**Results for crystals that contain nickel, net spin moments per atom**

Below are the net spin moments per atom for 7 crystals that contain nickel, calculated with RPBE as implemented in Quantum ESPRESSO. These calculations start from structures that had already been relaxed with PBE. The mean atomic mass does not depend on the calculations at all, as it is fixed by the formula.

| crystal | structure | mean atomic mass (u) | net moment per atom (μB) |
|---|---|---|---|
| V2CoNiSi2 | P-4m2 | 45.9 | 0.12 |
| V2CoNiSiGe | I2_12_12_1 | 53.4 | 0.14 |
| MnNiP | P-62m | 48.2 | 0.82 |
| AlCo2Ni | P-6m2 | 50.9 | 0.88 |
| Co2NiRu | P-6m2 | 69.4 | 0.94 |
| Co2NiPd | P-6m2 | 70.7 | 1.17 |
| Mn2Co3Ni3 | P-4m2 | 57.8 | 1.40 |

- Crystals with a higher mean atomic mass tend to have a larger net spin moment per atom as well, though the trend is not strict.
- This does not hold for V2CoNiSiGe and MnNiP: the mean atomic mass of V2CoNiSiGe is higher (53.4 u compared with 48.2 u), but its net spin moment per atom is smaller, 0.14 μB against 0.82 μB.
- The net spin moment per atom is largest for Mn2Co3Ni3, at 1.40 μB, and smallest for V2CoNiSi2, at 0.12 μB.